The table below gives density of states near the Fermi level and lattice parameter a for 10 crystals of space group P-62m that contain silicon, calculated with r2SCAN+rVV10 using the unnamed code. The mean atomic mass in the table is not a result of the calculations. It follows directly from the formula.

```
crystal	DOS within 0.2 eV of the Fermi level (states/eV per atom)	a (Å)	mean atomic mass (u)
TiCoSi	0.64	5.9579	45
Ni2Si	0.32	6.3543	48
Cu2Si	0.21	6.8698	52
TiNbSi	0.74	6.7870	56
ScPdSi	0.52	6.5476	60
TiPdSi	0.51	6.3950	61
ZrPdSi	0.40	6.6195	75
NbPdSi	0.81	6.4083	76
TiTaSi	0.76	6.7542	86
TaPdSi	0.76	6.3819	105
```

The largest lattice parameter a here is that of Cu2Si, 6.8698 Å, and the smallest is that of TiCoSi, 5.9579 Å. The mean atomic mass and the lattice parameter a do not follow each other in any clear way here.